For 7 crystals that contain scandium, the following table gives the elastic constant C13, volume per atom and Debye temperature as calculated with MACE-MPA-0 in MACE.

| crystal | C13 (GPa) | volume per atom (Å³) | elastic Debye temperature (K) |
|---|---|---|---|
| LaSc2S4Br (P4/mmm) | 29.9 | 30.1 | 245 |
| ScAgSO (P3m1) | 52.0 | 18.5 | 237 |
| ScAl2GaS6 (R3) | 57.3 | 18.7 | 419 |
| LaLuScAlO6 (R3) | 59.0 | 12.9 | 448 |
| Sc2O3 (R-3c) | 97.6 | 12.0 | 676 |
| La2ScGaO6 (P4/mmm) | 99.6 | 12.7 | 536 |
| ScAl2GaN4 (P-42m) | 140.6 | 11.8 | 675 |

Sc2O3 has the highest Debye temperature in the table, 676 K, and ScAgSO has the lowest, 237 K. The table shows a general tendency for the elastic constant C13 to increase along with the Debye temperature, although not in every case. LaSc2S4Br and ScAgSO go against this tendency: LaSc2S4Br has the higher Debye temperature (245 K against 237 K), yet its elastic constant C13 is lower (29.9 GPa against 52.0 GPa). Of the crystals in the table, 3 contain sulfur. Their mean Debye temperature is 300 K, that of the others 584 K.